Logged here are 11 crystals of space group R-3c that contain oxygen with their lattice parameter c, elastic constant C33 and Poisson's ratio, computed at the SevenNet-l3i5 level using SevenNet.

```
crystal      c (Å)  C33 (GPa)  Poisson's ratio
NbCuO3     14.4068     228.41             0.38
Zr3O2      15.6811     350.71             0.37
AlInO3     12.9947     270.75             0.34
In2O3      14.7866     194.33             0.33
ScInO3     14.2297     151.45             0.33
Ga2O3      13.6220     324.34             0.32
Sr3LiNbO6  11.3058     165.24             0.28
Sr3LiTaO6  11.2916     173.45             0.28
Sr4ZrO6    12.2254     211.81             0.28
LiBiO3     14.4791     133.78             0.26
Al2O3      13.1202     447.65             0.24
```

The highest elastic constant C33 in the table belongs to Al2O3 (447.65 GPa), and the lowest to LiBiO3 (133.78 GPa). Elastic constant C33 and Poisson's ratio do not appear to be connected in any clear way across these crystals. The elastic constant C33 drops steadily down the group in Al2O3 447.65 GPa, Ga2O3 324.34 GPa, In2O3 194.33 GPa, the rest of the formula staying the same.